The table below collects the band gaps for 7 crystals that contain hydrogen, computed with LDA in Quantum ESPRESSO. These calculations start from structures relaxed earlier with another method, namely r2SCAN. Mean atomic mass is different: there is no calculation behind it, just the chemical formula.

| crystal | mean atomic mass (u) | band gap (eV) |
|---|---|---|
| La2H2C (I-4m2) | 58.4 | 0.000 |
| Y2H2C (I-4m2) | 38.4 | 0.404 |
| InGe3H3O6 (R3m) | 33.2 | 2.183 |
| GaHO2 (P2_13) | 25.7 | 2.719 |
| Sr2H3NO6 (P-62m) | 24.0 | 2.785 |
| CaMgHN (I-4m2) | 19.8 | 1.378 |
| TiH2 (fluorite) | 16.6 | 0.000 |

As for band gap and mean atomic mass, I can't see a clear link between them in these numbers.